Computed maximum gap near the Fermi level, outward shift of the neighbours and maximum shift of a host atom for point defects in crystals that contain germanium

With PBEsol in VASP, the maximum gap near the Fermi level, outward shift of the neighbours and maximum shift of a host atom were calculated for 12 point defects in crystals that contain germanium. The table collects the results.

```
crystal     crystal structure                                               defect  max. gap near the Fermi level (eV)  mean outward shift of neighbours (Å)  max. shift of a host atom (Å)
Zr2SiGeO8                 I-4           Zr vacancy (site 2 of 2), cell of 23 atoms                               3.260                                 0.202                          0.477
Zn2GeO4                 I-42d                         Ge vacancy, cell of 27 atoms                               1.345                                 0.124                          0.332
Si3Ge3N8                   C2           Si vacancy (site 1 of 2), cell of 27 atoms                               2.168                                 0.076                          0.188
Si2GeN4                    Pm    Ge-on-Si antisite (site 2 of 4), cell of 28 atoms                               3.588                                 0.073                          0.081
ZnGeP2                  I-42d                  Zn-on-Ge antisite, cell of 32 atoms                               0.959                                 0.003                          0.065
Ge2SiN4                    Cc           Ge vacancy (site 1 of 2), cell of 27 atoms                               1.921                                -0.018                          0.102
Si9Ge                     R3m                  Si-on-Ge antisite, cell of 40 atoms                               0.447                                -0.030                          0.037
SiGeSn2O8                Immm  O vacancy (next to 1 Si and 2 Sn), cell of 23 atoms                               1.147                                -0.065                          0.185
SiGe2SnO8                C2/m                  Si-on-Ge antisite, cell of 36 atoms                               1.842                                -0.075                          0.090
ZrHf2GeO8                P2/m                  Ge-on-Hf antisite, cell of 24 atoms                               2.161                                -0.113                          0.137
ZrHfSiGeO8              I-4m2           O vacancy (next to 1 Si), cell of 35 atoms                               2.406                                -0.225                          0.244
Mg4SiGeO8                P3m1            O vacancy (site 4 of 4), cell of 27 atoms                               2.793                                -0.261                          0.269
```

Knowing the outward shift of the neighbours of a crystal here says little about its maximum shift of a host atom. Of all entries, the Zr vacancy in Zr2SiGeO8 has the largest outward shift of the neighbours (0.202 Å) and the O vacancy in Mg4SiGeO8 the smallest (-0.261 Å).